Computed transverse speed of sound, elastic constant C33 and density of selected crystals of space group R3m

The table lists the transverse speed of sound, elastic constant C33 and density of 9 crystals of space group R3m. All values were calculated with PBEsol in VASP.

| crystal | transverse speed of sound (km/s) | C33 (GPa) | density (g/cm³) |
|---|---|---|---|
| In4AsP3 | 2.5 | 119.04 | 4.99 |
| Ge4Te3S | 2.2 | 52.58 | 5.81 |
| Al4SbP3 | 3.5 | 148.52 | 2.98 |
| AlGa3Sb3As | 2.5 | 112.65 | 5.14 |
| GaIn4Sb2P3 | 2.2 | 107.32 | 5.16 |
| AlGa4AsP4 | 3.5 | 166.59 | 4.06 |
| NaAsTeSe | 2.1 | 55.29 | 5.01 |
| Al5As4P | 3.4 | 145.67 | 3.45 |
| GeSn3Se4 | 2.0 | 59.03 | 6.05 |

- The highest density in the table belongs to GeSn3Se4, with 6.05 g/cm³. The lowest belongs to Al4SbP3, with 2.98 g/cm³.
- The table shows a tendency. A higher transverse speed of sound usually comes with a lower density.
- Ge4Te3S and NaAsTeSe go against this tendency. Ge4Te3S has the higher transverse speed of sound, 2.2 km/s against 2.1 km/s. Yet its density is higher, 5.81 g/cm³ against 5.01 g/cm³.
- Taken together, the 4 crystals that contain aluminium average 3.91 g/cm³ in density. The remaining crystals average 5.40 g/cm³.

The results do not establish that all of these crystals can be made. Several may exist only on paper.